Crystals of four elements: density, bulk modulus and Debye temperature

Below are SevenNet-l3i5 results for 13 crystals of four elements. The calculations were run in SevenNet and give the density, bulk modulus and Debye temperature of each crystal.

```
crystal	structure	density (g/cm³)	bulk modulus (GPa)	elastic Debye temperature (K)
TaMnAlIr	F-43m	13.070	185	175
HfTaSiC	R3m	11.204	172	359
TaNb3Sb2As2	Pmm2	8.960	154	288
SiGePb2O8	Cmm2	7.665	132	421
Mn2ZnCdO4	P4/mmm	6.177	152	398
Zn2In2CdO6	R3m	6.120	126	339
Sc2TaNbO8	C2	5.968	141	435
Na2LiRh3O6	C2/m	5.830	131	433
AlInCu2O4	P-3m1	5.687	148	423
ZnCuSn2O4	P4mm	5.505	77	267
ZnAl4SnO8	C2/m	4.575	168	566
Li6SbAsO8	P2	4.089	94	593
Al3AsPN	P3m1	3.099	81	381
```

The density of TaMnAlIr is the highest in this set, at 13.070 g/cm³. At the other end, Al3AsPN has a density of 3.099 g/cm³. Sorting by density roughly sorts the crystals by bulk modulus as well. Where the density is higher, the bulk modulus is usually higher. An example against the trend is SiGePb2O8. Its density of 7.665 g/cm³ exceeds the 4.575 g/cm³ of ZnAl4SnO8. Its bulk modulus of 132 GPa is nonetheless lower than that of ZnAl4SnO8, which is 168 GPa. Another exception is found for Zn2In2CdO6 and AlInCu2O4. The density of Zn2In2CdO6 is higher, at 6.120 g/cm³ compared with 5.687 g/cm³ for AlInCu2O4. Yet the bulk modulus of Zn2In2CdO6 is lower, at 126 GPa compared with 148 GPa.